Here I have collected mean nearest-neighbour distance, Young's modulus and maximum zone-centre phonon frequency without LO shift for 18 crystals of four elements. All values were calculated with MACE-MPA-0, using MACE 0.3.16.

| crystal | structure | mean nearest-neighbour distance (Å) | Young's modulus (GPa) | max. phonon at Γ, no LO shift (cm⁻¹) |
|---|---|---|---|---|
| TiTa2Si4Ge2 | C2 | 2.58 | 324 | 364 |
| HfZn2GeO6 | R3 | 1.96 | 219 | 709 |
| Ba3HfSn2O9 | Cmmm | 2.26 | 215 | 690 |
| SrZr2PbO6 | Fm-3m | 2.28 | 209 | 805 |
| CaCeZr2O7 | Imma | 2.16 | 192 | 742 |
| La2Fe3Ru3Si4 | P2/m | 2.52 | 151 | 363 |
| Ni3PdSiGe | P2_1/m | 2.36 | 129 | 354 |
| GaB2As2P | P3m1 | 2.07 | 129 | 512 |
| Li6BiSbO8 | P2 | 2.06 | 122 | 644 |
| Zn4SiGeO8 | I-4 | 1.79 | 111 | 836 |
| Y2HfSiO7 | Cm | 1.86 | 98 | 903 |
| Si3Ge2Sn2C3 | P3m1 | 2.09 | 97 | 663 |
| Al4Ni3Cu3Ag2 | P3m1 | 2.48 | 78 | 304 |
| MnGaFeBi | Pmn2_1 | 2.60 | 64 | 224 |
| K2SrC2O6 | R-3m | 1.70 | 51 | 1371 |
| Mg2Zn3CdTe6 | P3m1 | 2.74 | 42 | 264 |
| Li2ScInS4 | P222_1 | 2.47 | 39 | 388 |
| PtPbTeS | R3m | 2.74 | 27 | 193 |

Broadly, a higher maximum zone-centre phonon frequency without LO shift comes with a smaller mean nearest-neighbour distance in this table, although the pattern is not strict. SrZr2PbO6 and Li6BiSbO8 go against this tendency. SrZr2PbO6 has the higher maximum zone-centre phonon frequency without LO shift (805 cm⁻¹ against 644 cm⁻¹), yet its mean nearest-neighbour distance is larger (2.28 Å against 2.06 Å). Ba3HfSn2O9 and GaB2As2P form another exception: Ba3HfSn2O9 has the higher maximum zone-centre phonon frequency without LO shift (690 cm⁻¹ against 512 cm⁻¹), yet its mean nearest-neighbour distance, 2.26 Å, is larger than the 2.07 Å of GaB2As2P.

The calculations do not establish that each of these crystals can be made. Some of them are, for now, only on paper.